### Gap between filled and empty levels and maximum atomic spin moment for point defects in crystals that contain arsenic

The following table contains calculated gap between filled and empty levels and maximum atomic spin moment for 8 point defects in crystals that contain arsenic. All calculations used PBE+D3(BJ) and were run in VASP.

```
crystal    crystal structure                                                                defect  gap between filled and empty levels (eV)  max. spin moment of an atom (μB)
Si3As2O9              P6_3/m                                          As vacancy, cell of 27 atoms                                      0.44                              0.74
VAsO5                 Pmn2_1                                            Mo-doped, cell of 28 atoms                                      0.34                              0.58
TiAsCl                  P3m1  As vacancy, +1% biaxial strain in the (0001) plane, cell of 26 atoms                                      0.07                              0.54
AsPS3                 P2_1/c                       P-on-S antisite (site 2 of 3), cell of 40 atoms                                      0.34                              0.25
AsPN2F4                   Cm                                            Si-doped, cell of 24 atoms                                      0.80                              0.24
Hg3AsSe4I             P6_3mc                                             P-doped, cell of 36 atoms                                      0.06                              0.15
NaBiAsBr                 R3m                                          As vacancy, cell of 27 atoms                                      0.00                              0.12
AlAs             zinc blende                                          As vacancy, cell of 31 atoms                                      0.00                              0.04
```

Crystals with a larger gap between filled and empty levels generally also have a larger maximum atomic spin moment, although the trend is not without exceptions. Si-doped AsPN2F4 and Mo-doped VAsO5 provide a counterexample. The gap between filled and empty levels of Si-doped AsPN2F4 is larger (0.80 eV against 0.34 eV), but the maximum atomic spin moment of Si-doped AsPN2F4 is smaller (0.24 μB against 0.58 μB).